For 9 crystals of space group C2/m, the band gap and effective electron mass were calculated with r2SCAN, using VASP 6.6.1. The results are given in the table below.

| crystal | band gap (eV) | electron mass (mₑ) |
|---|---|---|
| NaLi3C2O6 | 5.052 | 0.8 |
| HfCdO3 | 3.143 | 0.4 |
| Al2Sn2O7 | 2.386 | 0.3 |
| MgZn4O5 | 2.068 | 0.2 |
| YGaN2 | 2.018 | 0.4 |
| Cd2Sn3O8 | 1.833 | 0.2 |
| TaSN | 1.293 | 1.3 |
| MgVSe2 | 1.121 | 1.0 |
| ScIn2BN4 | 0.612 | 0.1 |

Of the crystals in the table, NaLi3C2O6 has the largest band gap, at 5.052 eV, and ScIn2BN4 has the smallest, at 0.612 eV. Knowing the effective electron mass of a crystal in this table says little about its band gap.